We use Quantum ESPRESSO 7.5 to calculate, with LDA, the density of states near the Fermi level and volume per atom of 18 crystals that contain tantalum. The table collects the results. We obtain the mean atomic mass from the formula alone, not from the calculations. Measured volumes are usually slightly larger than those from LDA, so the calculated densities are slightly too high.

```
crystal,DOS within 0.2 eV of the Fermi level (states/eV per atom),volume per atom (Å³),mean atomic mass (u)
TaSe2 (CdI2 type),0.468,20.4,113
Hf4Ta3 (Imm2),1.294,19.2,180
TaSF2 (P4/mmm),0.421,18.6,63
TaNbGe (P3m1),0.516,17.3,115
TaAu3 (P4/mmm),0.511,16.5,193
TaW (Cmmm),0.661,16.1,182
TaAl (P4/mmm),0.342,16.0,104
HfTaSi2 (Pmmm),0.503,15.8,104
TaMo2 (Fmmm),0.494,15.7,124
TaPt (P4/mmm),0.546,15.5,188
Ta2Si (I4/mcm),0.549,15.5,130
TiTaGe2 (Pmmm),0.683,15.4,94
TaRh (P4/mmm),0.721,15.0,142
Ca2TaBiO6 (P4/mmm),0.119,14.3,57
TaVSi2 (Pmmm),0.586,13.7,72
TaO2 (rutile),0.391,11.4,71
ZrTa2C3 (I4/mmm),0.295,11.3,82
TaNbVN3 (P3m1),0.124,9.8,61
```

On the whole, the crystals with the higher density of states near the Fermi level also have the higher mean atomic mass. TiTaGe2 and TaAu3 break the tendency. The density of states near the Fermi level is higher for TiTaGe2 (0.683 states/eV per atom, against 0.511 states/eV per atom), while the mean atomic mass is lower for TiTaGe2 (94 u, against 193 u). The density of states near the Fermi level is highest for Hf4Ta3 and lowest for Ca2TaBiO6: 1.294 states/eV per atom against 0.119 states/eV per atom.